For each of 9 crystals of space group I-4m2, the table gives formation energy, band gap, effective electron mass and effective hole mass. Values are results of rSCAN calculations carried out with VASP.

| crystal | formation energy (eV/atom) | band gap (eV) | electron mass (mₑ) | hole mass (mₑ) |
|---|---|---|---|---|
| Y2AsPO8 | −3.017 | 5.1 | 0.648 | 3.5 |
| MgCd2Te2S | −0.771 | 1.6 | 0.158 | 0.3 |
| BeCd2Te2S | −0.557 | 1.3 | 0.162 | 0.3 |
| MgCd4Se5 | −0.889 | 1.3 | 0.122 | 0.3 |
| Al3Sb2As | −0.364 | 1.3 | 0.177 | 0.2 |
| ZnCd4Se5 | −0.754 | 1.1 | 0.096 | 0.2 |
| Cd4HgSe5 | −0.644 | 0.6 | 0.061 | 0.2 |
| Si4GeSn | 0.105 | 0.4 | 0.275 | 0.2 |
| Si3Ge5Sn2 | 0.078 | 0.3 | 0.148 | 0.1 |

The band gap ranges from 0.3 eV for Si3Ge5Sn2 to 5.1 eV for Y2AsPO8. The band gap and the effective hole mass broadly rise together: a larger band gap usually comes with a larger effective hole mass.